### Calculated volume per atom and density of states near the Fermi level across crystals of space group C2/m

Using r2SCAN in the unnamed plane-wave code, we calculated the volume per atom and density of states near the Fermi level of 15 crystals of space group C2/m, and the results are listed below. The mean atomic mass is not a calculated result. It follows directly from the formula.

```
crystal,volume per atom (Å³),DOS within 0.2 eV of the Fermi level (states/eV per atom),mean atomic mass (u)
Ta4NbMo,17.62,0.99,152.11
HfTi2,19.01,0.93,91.41
Ir5Ru,14.08,0.82,177.03
Ta2I,21.40,0.80,162.93
Zr2V2ReW,17.18,0.77,109.06
GaInAs2,20.90,0.55,83.60
NbW2Mo3,16.07,0.45,124.74
NiCu5,11.23,0.42,62.74
TaMo3N4,10.20,0.41,65.60
InAuSn,23.92,0.36,143.50
NiCuAg2Sn4,20.30,0.34,101.60
Ti2CN,9.79,0.32,30.44
Cu3AuSn4,19.68,0.30,107.81
TaNbAl6,15.70,0.12,54.47
Si4C,15.84,0.06,24.87
```

The highest density of states near the Fermi level in the table belongs to Ta4NbMo (0.99 states/eV per atom). The lowest density of states near the Fermi level belongs to Si4C (0.06 states/eV per atom). In most cases, the crystals with a higher mean atomic mass also show a higher density of states near the Fermi level. Exceptions exist. For InAuSn, the mean atomic mass is 143.50 u and the density of states near the Fermi level 0.36 states/eV per atom, for HfTi2 they are 91.41 u and 0.93 states/eV per atom, so the mean atomic mass of InAuSn is higher while its density of states near the Fermi level is lower. Zr2V2ReW and Cu3AuSn4 have nearly the same mean atomic mass (109.06 u and 107.81 u), but their density of states near the Fermi level differs clearly: 0.77 states/eV per atom against 0.30 states/eV per atom.